Each row of the table below is one of 15 crystals of the Cu3Au type. The columns give the bulk modulus and lattice parameter a, which we calculated with PBEsol in VASP.

\begin{tabular}{lrr}
\hline
crystal & bulk modulus (GPa) & a (Å) \\
\hline
K3Ag & 6.5 & 5.63 \\
La3Mg & 33.5 & 5.02 \\
BaIn3 & 36.6 & 4.91 \\
Mg3Al & 46.6 & 4.35 \\
CaAg3 & 66.8 & 4.29 \\
ZrIn3 & 83.7 & 4.44 \\
ZnAg3 & 116.3 & 4.00 \\
CoAg3 & 129.9 & 3.94 \\
LiFe3 & 143.3 & 3.49 \\
AlFe3 & 180.3 & 3.60 \\
Cu3Pt & 196.9 & 3.67 \\
ThPt3 & 201.8 & 4.18 \\
TiNi3 & 213.5 & 3.56 \\
NbCo3 & 262.1 & 3.58 \\
Mn3Fe & 313.3 & 3.44 \\
\hline
\end{tabular}

Next we compared the bulk modulus with the lattice parameter a. Crystals with a higher bulk modulus mostly had a smaller lattice parameter a, though not in every case. Not all crystals followed this. Compared with LiFe3, ThPt3 had a higher bulk modulus, 201.8 GPa against 143.3 GPa, and still a larger lattice parameter a, 4.18 Å against 3.49 Å.